Elastic constant C12, elastic constant C44 and mean nearest-neighbour distance across crystals of the CsCl type

Elastic constant C12, elastic constant C44 and mean nearest-neighbour distance, calculated with MACE-MPA-0 in MACE, for 8 crystals of the CsCl type. Values are below.

| crystal | C12 (GPa) | C44 (GPa) | mean nearest-neighbour distance (Å) |
|---|---|---|---|
| ZnRe | 224 | 117.12 | 2.64 |
| TiZn | 95 | 107.08 | 2.72 |
| ZnCu | 107 | 83.71 | 2.57 |
| CoMo | 272 | 80.71 | 2.58 |
| GaNi | 147 | 74.63 | 2.53 |
| MnCd | 78 | 70.95 | 2.84 |
| LiAu | 56 | 42.36 | 2.71 |
| AgSn | 51 | 5.63 | 3.10 |

Most crystals here follow one pattern. The higher the elastic constant C12, the smaller the mean nearest-neighbour distance. A few break it. Compare ZnRe and ZnCu. ZnRe has the higher elastic constant C12, 224 GPa against 107 GPa. But its mean nearest-neighbour distance is larger, 2.64 Å against 2.57 Å. Mean nearest-neighbour distance runs from 2.53 Å for GaNi up to 3.10 Å for AgSn.